### Table of surface energy, band gap and ionisation energy for films with (10-10) faces that contain phosphorus

For 7 films with (10-10) faces that contain phosphorus, the surface energy, band gap and ionisation energy given below were calculated with PBE using GPAW 26.7.0.

```
crystal          crystal structure    film  surface energy (J/m²)  band gap (eV)  ionisation energy (eV)
BP(10-10)                 wurtzite  16.6 Å                   1.48            0.5                    4.92
LiMgP(10-10)                 P-62m  22.7 Å                   0.87            0.4                    3.80
AlP(10-10)                wurtzite  16.7 Å                   0.79            1.8                    5.67
NaSrP(10-10)                 P-62m   6.7 Å                   0.70            0.4                    2.82
Al6As5P(10-10)                P31m  12.1 Å                   0.65            1.6                    5.44
InP(10-10)                wurtzite  14.6 Å                   0.52            0.9                    5.16
B6As2PN3(10-10)               P31m   8.9 Å                  −1.03            0.4                    4.49
```

In most pairs of crystals, the one whose band gap is larger also has the higher ionisation energy.